## Crystals of space group P4/mmm: basal-plane Drude plasma energy and volume per atom

Here are 8 crystals of space group P4/mmm with their basal-plane Drude plasma energy and volume per atom. The values come from PBE calculations run in GPAW 26.7.0. The mean atomic mass column isn't a calculated result. It follows directly from the formula.

| crystal | mean atomic mass (u) | basal-plane Drude plasma energy (eV) | volume per atom (Å³) |
|---|---|---|---|
| TiNi | 53.3 | 5.716 | 13.607 |
| SrCa | 63.8 | 3.047 | 48.688 |
| TiAl2W | 71.4 | 4.668 | 15.831 |
| AgRh | 105.4 | 6.745 | 15.974 |
| TiTaAg2 | 111.1 | 6.379 | 17.401 |
| FePt | 125.5 | 6.728 | 14.053 |
| AgPt | 151.5 | 7.392 | 16.529 |
| PtIr | 193.7 | 8.119 | 15.017 |

Of all the crystals here, SrCa has the lowest basal-plane Drude plasma energy, 3.047 eV, and PtIr the highest, 8.119 eV. Crystals with a higher basal-plane Drude plasma energy mostly have a higher mean atomic mass as well, though not in every case. Compare TiNi and SrCa: TiNi has a basal-plane Drude plasma energy of 5.716 eV and SrCa one of 3.047 eV, so TiNi has the higher basal-plane Drude plasma energy. Its mean atomic mass is lower, though: 53.3 u for TiNi, 63.8 u for SrCa.